The table lists the minimum direct gap, electron affinity and mean nearest-neighbour distance of 12 films with (11-20) faces, calculated with PBEsol in Quantum ESPRESSO.

```
crystal              crystal structure                    film  minimum direct gap (eV)  electron affinity (eV)  mean nearest-neighbour distance (Å)
Al5Ga3In2N10(11-20)                  –  8 Å, In at the surface                     1.42                    3.90                                1.884
MgZn2O3(11-20)                    P3m1                   4.8 Å                     1.96                    3.74                                1.888
ScAlO3(11-20)                      R3c                  10.1 Å                     3.91                    2.77                                1.895
MgZnNF(11-20)                    P-6m2                   3.5 Å                     2.48                    2.80                                1.907
Y2Al5In3N10(11-20)                   –   8 Å, Y at the surface                     1.46                    2.22                                1.936
ScInO3(11-20)                     P3m1                   8.4 Å                     2.24                    3.79                                2.032
InN(11-20)                    wurtzite                  10.6 Å                     0.42                    5.03                                2.112
MgZn3HgS5(11-20)                   R3m                   5.8 Å                     2.03                    3.85                                2.302
Zn2TeSe(11-20)                    P3m1                   6.2 Å                     2.14                    3.52                                2.443
Mg2SeS(11-20)                     R-3m                   7.5 Å                     1.52                    3.65                                2.483
PdPtTe2(11-20)                     R3m                   4.0 Å                     0.39                    4.93                                2.548
Na2YBiS4(11-20)                      –   8 Å, Y at the surface                     2.80                    2.36                                2.656
```

In most cases, the crystal with the larger minimum direct gap has the smaller electron affinity. ScInO3(11-20) and Y2Al5In3N10(11-20) go against this. ScInO3(11-20) has the larger minimum direct gap (2.24 eV against 1.46 eV), yet its electron affinity is larger: 3.79 eV against 2.22 eV. Minimum direct gap: maximum 3.91 eV (ScAlO3(11-20)), minimum 0.39 eV (PdPtTe2(11-20)). The 3 crystals that contain oxygen have a mean minimum direct gap of 2.70 eV, the others one of 1.63 eV.